**Outward shift of the neighbours and defect formation energy for a set of point defects in crystals that contain sulfur**

Calculations with SevenNet-0, performed in SevenNet, yield the outward shift of the neighbours and defect formation energy of the 8 point defects in crystals that contain sulfur listed below.

| crystal | crystal structure | defect | mean outward shift of neighbours (Å) | defect formation energy (eV) |
|---|---|---|---|---|
| ScInS3 | P6_3/mmc | Sc vacancy, cell of 29 atoms | −0.05 | 6.7 |
| WMoS4 | – | W vacancy, sheet, cell of 35 atoms | 0.02 | 4.5 |
| Zn3SeS2 | P3m1 | S-on-Zn antisite (site 5 of 6), cell of 36 atoms | 0.10 | 3.0 |
| ZnCdSeS | P3m1 | Cd vacancy (site 1 of 3), cell of 35 atoms | −0.28 | 2.2 |
| ZnHgS2 | R3m | S vacancy (next to 1 Hg and 3 Zn), cell of 27 atoms | −0.24 | 2.0 |
| Rb4TeS | R-3m | S vacancy, cell of 23 atoms | 0.39 | 1.9 |
| PdPtTeS | Pmm2 | Te vacancy, cell of 31 atoms | 0.23 | 1.9 |
| InAgS2 | I-42d | Ag vacancy, cell of 31 atoms | −0.12 | 0.8 |

A relation between the defect formation energy and the outward shift of the neighbours is not apparent from these data.